## Mean nearest-neighbour distance and formation energy of crystals of four elements

For each of 12 crystals of four elements, the mean nearest-neighbour distance and formation energy were calculated using PBEsol as implemented in the unnamed code, and the results are collected in the following table.

```
crystal      structure  mean nearest-neighbour distance (Å)  formation energy (eV/atom)
Mg2ZrHfO6        Fm-3m                                2.195                       -2.59
MgZn3TeS3         P3m1                                2.376                       -0.82
ZnCdHg4S6           Cm                                2.444                       -0.37
Cd2Pb2Te3Se       Pmmm                                3.022                       -0.33
TaPb2BiO6         I4/m                                2.144                       -1.74
TiAlBi2O6          R-3                                2.027                       -2.11
Li4NbCu3O8        C2/m                                1.980                       -1.58
Ta2W3Si5Ge5         Cm                                2.641                       -0.29
ScCd2SbO6        Fm-3m                                2.126                       -1.63
ZnCdCu2O4         Pmm2                                2.095                       -0.74
Fe3Co3NiPd2       P31m                                2.490                        0.09
ZrCd2SiO6        Fm-3m                                1.981                       -2.14
```

There is a broad tendency for the mean nearest-neighbour distance to increase with the formation energy: entries with a higher formation energy mostly show a larger mean nearest-neighbour distance. The trend does not hold for Li4NbCu3O8 and Mg2ZrHfO6. The formation energy is higher for Li4NbCu3O8 (-1.58 eV/atom) than for Mg2ZrHfO6 (-2.59 eV/atom), but the mean nearest-neighbour distance of Li4NbCu3O8, 1.980 Å, is smaller than the 2.195 Å of Mg2ZrHfO6.